In the table, 10 point defects in crystals that contain antimony are given with their substitution energy and distance to the site's neighbours, which were obtained from PBEsol calculations in VASP.

<table>
<tr><th>crystal</th><th>crystal structure</th><th>defect</th><th>substitution energy (eV)</th><th>mean distance to neighbours (Å)</th></tr>
<tr><td>In4Sb3As</td><td>P3m1</td><td>Ru-doped, cell of 32 atoms</td><td>1.9</td><td>2.49</td></tr>
<tr><td>AlGa2In2Sb5</td><td>Imm2</td><td>Si-doped, cell of 30 atoms</td><td>1.3</td><td>2.65</td></tr>
<tr><td>AlGaIn2Sb3As</td><td>Amm2</td><td>Si-doped, cell of 32 atoms</td><td>1.1</td><td>2.58</td></tr>
<tr><td>AlGaSbP</td><td>R3m</td><td>Sn-doped, cell of 28 atoms</td><td>1.0</td><td>2.73</td></tr>
<tr><td>Al2SbP</td><td>R3m</td><td>Sn-doped, cell of 28 atoms</td><td>1.0</td><td>2.59</td></tr>
<tr><td>In2SbP</td><td>P-4m2</td><td>Sn-doped, cell of 32 atoms</td><td>0.8</td><td>2.75</td></tr>
<tr><td>OsSb2</td><td>Pnnm</td><td>Nb-doped, cell of 24 atoms</td><td>0.7</td><td>2.73</td></tr>
<tr><td>In2BiSb</td><td>–</td><td>Sn-doped, sheet, cell of 24 atoms</td><td>0.3</td><td>3.13</td></tr>
<tr><td>AlGa2Sb2As</td><td>P2_1</td><td>In-doped, cell of 24 atoms</td><td>0.3</td><td>2.76</td></tr>
<tr><td>TiSb2</td><td>I4/mcm</td><td>Sn-doped, cell of 24 atoms</td><td>0.2</td><td>2.92</td></tr>
</table>

The distance to the site's neighbours of Sn-doped In2BiSb, 3.13 Å, is the largest value in the table. At the other end, 2.49 Å is obtained for Ru-doped In4Sb3As. Distance to the site's neighbours and substitution energy tend to run in opposite directions: where the distance to the site's neighbours is larger, the substitution energy is mostly lower.

An exception is found for Si-doped AlGa2In2Sb5 and Si-doped AlGaIn2Sb3As: the distance to the site's neighbours of Si-doped AlGa2In2Sb5 is larger (2.65 Å against 2.58 Å), yet its substitution energy is higher (1.3 eV against 1.1 eV). The mean distance to the site's neighbours is 2.61 Å for the 3 crystals that contain arsenic and 2.79 Å for all others. All defects are taken as neutral. Their energies are given for atoms exchanged with the pure elements.